The table below lists density and volume per atom for 8 crystals that contain sodium, calculated with PBEsol in the unnamed code.

```
crystal         structure  density (g/cm³)  volume per atom (Å³)
NaCl                  R3m              2.2                 22.31
NaI           zinc blende              2.8                 44.48
NaI                    Cm              3.7                 33.73
NaVS3    cubic perovskite              3.0                 19.03
Na3TeH              Pm-3m              3.2                 20.79
NaNbO3   cubic perovskite              4.4                 12.27
NaH             rock salt              1.4                 13.75
Na3Sb            P6_3/mmc              2.7                 28.88
```

Sorted by density, the volume per atom values are scattered without a clear pattern. Density in g/cm³ = 1.6605 × (mean atomic mass in u) / (volume per atom in Å³).